# Calculated density, minimum direct gap and volume per atom of crystals of space group P3m1

This table gives density, minimum direct gap and volume per atom for 11 crystals of space group P3m1. They were computed in CP2K at the LDA level.

| crystal | density (g/cm³) | minimum direct gap (eV) | volume per atom (Å³) |
|---|---|---|---|
| Sc2GeSb2Te7 | 6.224 | 0.4 | 28.89 |
| Zn2AsI | 5.295 | 0.2 | 26.07 |
| SiSeS | 4.057 | 1.4 | 18.98 |
| TiAsCl | 4.491 | 0.8 | 19.50 |
| YGa5N6 | 5.944 | 1.7 | 12.14 |
| GaBSbP | 5.212 | 0.9 | 18.58 |
| Al3InN4 | 4.594 | 1.5 | 11.38 |
| CuSbPCl | 5.202 | 0.8 | 20.09 |
| Ge2SnTe2Se | 6.388 | 0.4 | 25.91 |
| ZnPbTe2 | 6.465 | 1.1 | 33.89 |
| MgHgS2 | 5.077 | 0.6 | 23.63 |

YGa5N6 has the largest minimum direct gap, 1.7 eV, while Zn2AsI has the smallest, 0.2 eV. Across the table, the minimum direct gap tends to be smaller in crystals whose volume per atom is larger. ZnPbTe2 and MgHgS2 go against this tendency. The volume per atom of ZnPbTe2 is larger (33.89 Å³ against 23.63 Å³), yet its minimum direct gap is larger: 1.1 eV against 0.6 eV.